This page gives calculated volume per atom and density for 10 crystals of three elements. The calculations were done in VASP at the PBE level. Unlike the other columns, the mean atomic mass needs no calculation beyond the formula.

```
crystal            volume per atom (Å³)  density (g/cm³)  mean atomic mass (u)
Ti4BeP (P4/mmm)                    21.7              2.9                  38.6
ScI2Cl (P6/mmm)                    44.4              3.1                  83.6
Ga2BAs3 (P-62m)                    31.3              3.3                  62.5
RbTaAs2 (P6/mmm)                   35.6              4.9                 104.1
BaTl4S4 (P6mm)                     39.7              5.0                 120.3
ZrHfS3 (P4mm)                      20.6              5.9                  73.2
Al6CoNi5 (P4/mmm)                  12.0              5.9                  42.9
HfVO4 (F-43m)                      10.3              7.9                  48.9
Ta2SiO2 (P-3m1)                    12.8             11.0                  84.4
HfOs3W (Pm-3m)                     20.7             15.0                 186.6
```

The volume per atom ranges from 10.3 Å³ for HfVO4 up to 44.4 Å³ for ScI2Cl. There is a rough trend that the volume per atom is smaller where the density is higher. BaTl4S4 and Ti4BeP do not follow this. The density of BaTl4S4 is higher (5.0 g/cm³ versus 2.9 g/cm³), but its volume per atom of 39.7 Å³ is larger than the 21.7 Å³ of Ti4BeP. BaTl4S4 is the denser of the two even though it has the larger volume per atom. The reason is that its atoms are heavier on average, 120.3 u against 38.6 u for Ti4BeP. We see this again for HfOs3W compared with Al6CoNi5: the density is 15.0 g/cm³ for HfOs3W and 5.9 g/cm³ for Al6CoNi5, so HfOs3W has the higher density, but the volume per atom of HfOs3W is larger at 20.7 Å³ versus 12.0 Å³. With a mean atomic mass of 186.6 u against 42.9 u for Al6CoNi5, the atoms of HfOs3W are heavy enough to make it the denser of the two, despite the larger volume per atom of HfOs3W. The 3 crystals that contain hafnium have a mean volume per atom of 17.2 Å³, the others one of 28.2 Å³.